# A table of density of states near the Fermi level and work function for films with (11-20) faces

The table lists density of states near the Fermi level and work function for 13 films with (11-20) faces. All values were obtained from LDA calculations in SIESTA. All structures had previously been relaxed at the r2SCAN level.

```
crystal            crystal structure    film  DOS within 0.2 eV of the Fermi level (states/eV per atom)  work function (eV)
Al6NiCuPt2(11-20)               P3m1   8.3 Å                                                       0.35                4.78
InNiAg(11-20)                   P3m1   4.4 Å                                                       0.66                4.53
NbWCN(11-20)                    P3m1   7.3 Å                                                       0.57                4.22
TaNbCN(11-20)                   P3m1   9.0 Å                                                       0.59                3.97
YZrN2(11-20)                    R-3m  13.2 Å                                                       0.28                2.14
YNbN2(11-20)                P6_3/mmc   6.3 Å                                                       0.54                2.57
Y4InAgHg2(11-20)                R-3m  10.3 Å                                                       1.15                3.17
In2TeSe(11-20)                  R-3m   6.4 Å                                                       0.47                4.72
NbSi2(11-20)                  P6_422   4.0 Å                                                       0.63                4.39
HfB2(11-20)                   P6/mmm   7.8 Å                                                       0.46                4.34
AgRu(11-20)                     R-3m   5.4 Å                                                       1.52                4.59
Pd2Te3(11-20)                    R-3  10.6 Å                                                       0.51                5.13
Sc3S2(11-20)                    R-3m   7.1 Å                                                       1.00                2.89
```

Within this table, work function gives little indication of density of states near the Fermi level. We find the lowest density of states near the Fermi level for YZrN2(11-20), 0.28 states/eV per atom, and the highest for AgRu(11-20), 1.52 states/eV per atom. For InNiAg(11-20) and AgRu(11-20), the work functions almost coincide at 4.53 eV and 4.59 eV, while the densities of states near the Fermi level are 0.66 states/eV per atom and 1.52 states/eV per atom.